**Table of lattice parameter a and density for crystals with the zinc-blende structure**

Listed below are 9 crystals with the zinc-blende structure with their lattice parameter a and density. The values were calculated in GPAW at the revPBE level. The mean atomic mass in the table was not a result of the calculations but followed from the formula.

| crystal | mean atomic mass (u) | a (Å) | density (g/cm³) |
|---|---|---|---|
| GaSb | 95.74 | 6.26 | 5.177 |
| CuI | 95.22 | 6.18 | 5.355 |
| HgS | 116.33 | 6.07 | 6.906 |
| InP | 72.90 | 5.99 | 4.502 |
| ZnSe | 72.18 | 5.79 | 4.944 |
| GaF | 44.36 | 5.72 | 3.155 |
| ZnS | 48.72 | 5.50 | 3.897 |
| BeSe | 43.99 | 5.22 | 4.099 |
| SiC | 20.05 | 4.40 | 3.120 |

The calculated lattice parameter a was largest for GaSb (6.26 Å) and smallest for SiC (4.40 Å). The lattice parameter a tended to follow the mean atomic mass. Crystals whose mean atomic mass was higher generally showed a larger lattice parameter a. One counterexample was HgS, whose mean atomic mass of 116.33 u was higher than that of GaSb, at 95.74 u. Its lattice parameter a, 6.07 Å, was nevertheless smaller than the 6.26 Å found for GaSb.